### Calculated maximum atomic spin moment and degree of spin polarisation near the Fermi level for crystals of three elements

Calculations with LDA in the unnamed plane-wave code give the maximum atomic spin moment and degree of spin polarisation near the Fermi level shown here. The set holds 8 crystals of three elements.

| crystal | structure | max. spin moment of an atom (μB) | degree of spin polarisation (%) |
|---|---|---|---|
| SrVO3 | cubic perovskite | 0.2 | 10 |
| NiAu2Pt | P-6m2 | 0.3 | 44 |
| NbMnGe | P-62m | 0.6 | 20 |
| Mn3Ge2Sn | P6/mmm | 1.8 | 15 |
| VFe3N | P4/mmm | 2.2 | 13 |
| Fe5Co4Ni | P4/mmm | 2.6 | 72 |
| Fe5Co4Pt | P4/mmm | 2.6 | 55 |
| Fe5Co4Pd | P4/mmm | 2.7 | 61 |

There is a tendency here. Crystals with a larger maximum atomic spin moment mostly show a higher degree of spin polarisation near the Fermi level too. VFe3N goes against this. Its maximum atomic spin moment is larger than that of NiAu2Pt, 2.2 μB against 0.3 μB. Yet its degree of spin polarisation near the Fermi level is lower: 13 % against 44 %. Replace one element by the next one down its group: Fe5Co4Ni 72 %, Fe5Co4Pd 61 %, Fe5Co4Pt 55 %. Each step lowers the degree of spin polarisation near the Fermi level.